**Computed density of states near the Fermi level and substitution energy of point defects in crystals that contain copper**

The following table covers 9 point defects in crystals that contain copper and gives their density of states near the Fermi level and substitution energy as calculated with PBEsol in GPAW.

```
crystal,crystal structure,defect,DOS within 0.4 eV of the Fermi level (states/eV per atom),substitution energy (eV)
Fe2CuO4,spinel,"Na-doped, cell of 28 atoms",0.78,-1.530
CuSe2,Pnnm,"In-doped, cell of 24 atoms",0.42,-0.504
Cu3AsSe4,I-42m,"Hg-doped, cell of 32 atoms",0.39,0.333
TaAl5CuMo,P4/mmm,"Sn-doped, cell of 32 atoms",0.31,0.378
ZnCu,R-3m,"Hf-doped, +1.5% biaxial strain in the (111) plane, cell of 32 atoms",0.34,0.651
SrMgCuSb2,P3m1,"Te-doped, cell of 30 atoms",0.37,-1.377
Al2CuIr,Cmme,"In-doped, +1.2% biaxial strain in the (010) plane, cell of 32 atoms",0.09,1.633
Al3CoCu,P3m1,"Pt-doped, cell of 30 atoms",0.34,-1.488
CoCuBC,Amm2,"Al-doped, cell of 32 atoms",0.48,0.020
```

Crystals with a higher substitution energy mostly have a lower density of states near the Fermi level. Compare Al-doped CoCuBC and Pt-doped Al3CoCu. The substitution energy of Al-doped CoCuBC is higher, 0.020 eV against −1.488 eV, yet its density of states near the Fermi level of 0.48 states/eV per atom is higher than the 0.34 states/eV per atom of Pt-doped Al3CoCu.

The defects carry no charge. Their energies assume that atoms are exchanged with the pure elements.